Band gap and electron affinity of sheets that contain tin

The table lists band gap and electron affinity for 6 sheets that contain tin, calculated with HSEsol in VASP 6.6.1. Structures were relaxed beforehand with r2SCAN.

```
crystal  band gap (eV)  electron affinity (eV)
SnO2             4.466                    5.19
SnS2             2.418                    5.02
HfSnSe4          0.249                    6.21
HfSnS4           1.126                    6.15
SnSe2            1.470                    5.17
SnTe2            0.242                    5.37
```

A larger electron affinity generally goes with a smaller band gap here, though not in every case. Not every pair fits. Although the electron affinity of SnO2 is larger than that of SnS2 (5.19 eV, 5.02 eV), its band gap, 4.466 eV, is larger than the 2.418 eV of SnS2. Close in electron affinity (5.19 eV, 5.17 eV), SnO2 and SnSe2 are clearly apart in band gap (4.466 eV, 1.470 eV).